The table below lists the density of states near the Fermi level and work function of 10 films that contain phosphorus, all calculated with PBE in CP2K. All structures come from an earlier relaxation with PBEsol.

<table>
<tr><th>crystal</th><th>crystal structure</th><th>film</th><th>DOS within 0.2 eV of the Fermi level (states/eV per atom)</th><th>work function (eV)</th></tr>
<tr><td>Co2P(001)</td><td>Pnma</td><td>6.5 Å</td><td>1.364</td><td>4.691</td></tr>
<tr><td>BaMn2P2(101)</td><td>I4/mmm</td><td>7.2 Å</td><td>0.754</td><td>3.945</td></tr>
<tr><td>ZrVP(001)</td><td>Pnma</td><td>11.7 Å</td><td>0.743</td><td>3.892</td></tr>
<tr><td>MnP(100)</td><td>Pnma</td><td>10.3 Å</td><td>0.627</td><td>4.638</td></tr>
<tr><td>NbPSe(100)</td><td>Immm</td><td>6.9 Å</td><td>0.603</td><td>4.912</td></tr>
<tr><td>Co4BP3(001)</td><td>–</td><td>11 Å, B at the surface</td><td>0.536</td><td>4.788</td></tr>
<tr><td>SrCo2P2(101)</td><td>I4/mmm</td><td>7.1 Å</td><td>0.536</td><td>4.220</td></tr>
<tr><td>TaNbAsP(100)</td><td>Imm2</td><td>6.7 Å</td><td>0.498</td><td>4.824</td></tr>
<tr><td>WP2(100)</td><td>C2/m</td><td>14.8 Å</td><td>0.414</td><td>4.799</td></tr>
<tr><td>MgNi2P(100)</td><td>Pnma</td><td>12.8 Å</td><td>0.410</td><td>3.526</td></tr>
</table>

Work function and density of states near the Fermi level don't follow each other in any obvious way here.